A table of defect formation energy and gap between filled and empty levels for point defects in crystals that contain bismuth

For this table we took 12 point defects in crystals that contain bismuth and ran PBE calculations in VASP to get their defect formation energy and gap between filled and empty levels.

| crystal | crystal structure | defect | defect formation energy (eV) | gap between filled and empty levels (eV) |
|---|---|---|---|---|
| LaGa2BiO6 | R3 | Bi-on-Ga antisite (site 1 of 2), cell of 30 atoms | 3.5 | 2.20 |
| BiFeO3 | R3c | O interstitial, cell of 31 atoms | 1.4 | 0.87 |
| AlFeBi2O6 | R3 | F interstitial, cell of 31 atoms | 0.2 | 0.51 |
| KMgBi | P4/nmm | O interstitial, cell of 25 atoms | -2.5 | 0.50 |
| Ba2TaBiO6 | Pmm2 | Ba vacancy, cell of 29 atoms | 4.9 | 0.21 |
| Bi2Se2O | – | Se vacancy (1-fold site), sheet, cell of 19 atoms | 1.5 | 0.17 |
| BiSb7 | R3m | Bi-on-Sb antisite (site 3 of 3), cell of 32 atoms | 0.0 | 0.00 |
| Bi3As5 | R3m | Bi-on-As antisite (next to 3 Bi), cell of 32 atoms | 0.6 | 0.00 |
| RbLi6BiO6 | R-3m | Li vacancy, cell of 27 atoms | 4.2 | 0.00 |
| TlBiSe2 | R-3m | Bi interstitial, cell of 29 atoms | 2.1 | 0.00 |
| Na6BiSb | P-6m2 | Na interstitial, cell of 25 atoms | 0.6 | 0.00 |
| YPtBi | half-Heusler | Pt vacancy, cell of 23 atoms | 1.8 | 0.00 |

Knowing the gap between filled and empty levels of a crystal in this set told us little about its defect formation energy. Looking down the defect formation energy column, the Ba vacancy in Ba2TaBiO6 came out on top with 4.9 eV, while the O interstitial in KMgBi was at the other end with -2.5 eV.

We treated the defects as neutral. Their energies assumed that atoms were exchanged with the pure elements.